## Computed values of volume per atom and density of states near the Fermi level, crystals that contain aluminium

This table holds the calculated volume per atom and density of states near the Fermi level of 15 crystals that contain aluminium. The calculations were done in VASP at the optPBE-vdW level. The column with the mean atomic mass needs no calculation, since the formula alone determines it. Bear in mind that some of these crystals exist only on paper, and calculations like these don't show which ones can be made.

```
crystal      structure  volume per atom (Å³)  mean atomic mass (u)  DOS within 0.2 eV of the Fermi level (states/eV per atom)
BaAl3Cu           I4mm                 22.44                 56.36                                                       0.45
AlWS4             Cmmm                 19.48                 56.51                                                       0.61
Al3Pd2           P-3m1                 16.37                 58.76                                                       0.24
MnAl2           P4/mmm                 16.12                 36.30                                                       0.53
Ti6AlNi           Pm-3                 15.88                 46.61                                                       1.44
Al3Ru2           P-3m1                 15.72                 56.62                                                       0.40
Al3Cu2           P-3m1                 15.15                 41.61                                                       0.30
Ti2AlC        P6_3/mmc                 14.09                 33.68                                                       0.36
Al3Ni2           P-3m1                 13.97                 39.67                                                       0.27
Al3NiIrRu         P3m1                 13.26                 72.15                                                       0.48
Al3NiCuRu         P3m1                 13.12                 50.71                                                       0.52
Al2Co4Si3Ge         Cm                 12.82                 44.66                                                       0.33
Al3CoNiRu         P3m1                 12.52                 49.94                                                       0.49
Mn2Al           I4/mmm                 11.62                 45.62                                                       0.96
TiAlN2            R-3m                  9.13                 25.72                                                       0.36
```

Looking at the density of states near the Fermi level column, the values range from 0.24 states/eV per atom for Al3Pd2 up to 1.44 states/eV per atom for Ti6AlNi. If you sort the crystals by density of states near the Fermi level, the mean atomic mass does not rise or fall in any clear pattern.